Computed Poisson's ratio, Debye temperature and density for crystals of space group I4/mmm

For 12 crystals of space group I4/mmm, the Poisson's ratio, Debye temperature and density come from calculations with MACE-MPA-0 in MACE. The table collects them.

\begin{tabular}{lrrr}
\hline
crystal & Poisson's ratio & elastic Debye temperature (K) & density (g/cm³) \\
\hline
TaW2 & 0.33 & 342.6 & 18.2 \\
K5Sr2As3 & 0.26 & 196.6 & 2.8 \\
La2YO2 & 0.26 & 217.9 & 4.6 \\
V7Cu & 0.37 & 374.5 & 6.7 \\
K2La2Si3O10 & 0.24 & 559.0 & 4.9 \\
SrCaSb & 0.22 & 243.0 & 4.0 \\
K5Sr2Bi3 & 0.26 & 138.0 & 3.7 \\
ZrHf2CN2 & 0.25 & 554.2 & 11.2 \\
Sc2Zn4FeGe2 & 0.31 & 339.5 & 5.9 \\
ZnCd4O5 & 0.34 & 344.0 & 7.6 \\
Mn2FeCo5 & 0.31 & 439.5 & 8.2 \\
K5Sr2Sb3 & 0.25 & 172.4 & 2.9 \\
\hline
\end{tabular}

Of all crystals in the table, K2La2Si3O10 has the highest Debye temperature and K5Sr2Bi3 the lowest. The Debye temperature and the density tend to rise together. A higher Debye temperature usually comes with a higher density. Compare K2La2Si3O10 with TaW2. The Debye temperature is 559.0 K for K2La2Si3O10 and 342.6 K for TaW2. The density is 4.9 g/cm³ for K2La2Si3O10 and 18.2 g/cm³ for TaW2, so it is lower for the crystal with the higher Debye temperature. The 4 crystals that contain strontium have a mean Debye temperature of 187.5 K. The others have a mean of 396.4 K.